Electron affinity, minimum direct gap and ionisation energy of films with (11-20) faces

The table below lists the electron affinity, minimum direct gap and ionisation energy of 7 films with (11-20) faces, all calculated with PW91 in SIESTA 5.4.2. The crystal structures had been relaxed with PBE before these calculations.

```
crystal           crystal structure                   film  electron affinity (eV)  minimum direct gap (eV)  ionisation energy (eV)
NaHClF(11-20)                   R3m                  6.1 Å                    1.68                    4.968                     6.6
CaHCl(11-20)               P6_3/mmc                  5.8 Å                    1.43                    2.986                     4.3
ZnBeO2(11-20)                  P3m1                  4.5 Å                    3.36                    2.813                     6.1
LiO(11-20)                 P6_3/mmc                  6.3 Å                    2.22                    2.239                     4.4
ZnSiN2(11-20)                   R3m                  7.7 Å                    4.16                    1.264                     5.4
Sc3Al2BN6(11-20)                  –  9 Å, B at the surface                    2.72                    1.187                     3.5
GaInP2(11-20)                   R3m                  6.1 Å                    4.59                    0.782                     5.2
```

NaHClF(11-20) has the largest minimum direct gap here, 4.968 eV, while GaInP2(11-20) has the smallest minimum direct gap, 0.782 eV. Crystals with a larger electron affinity mostly have a smaller minimum direct gap. NaHClF(11-20) and CaHCl(11-20) go against this. Although NaHClF(11-20) has the larger electron affinity of the two, 1.68 eV against 1.43 eV, its minimum direct gap is larger, 4.968 eV against 2.986 eV.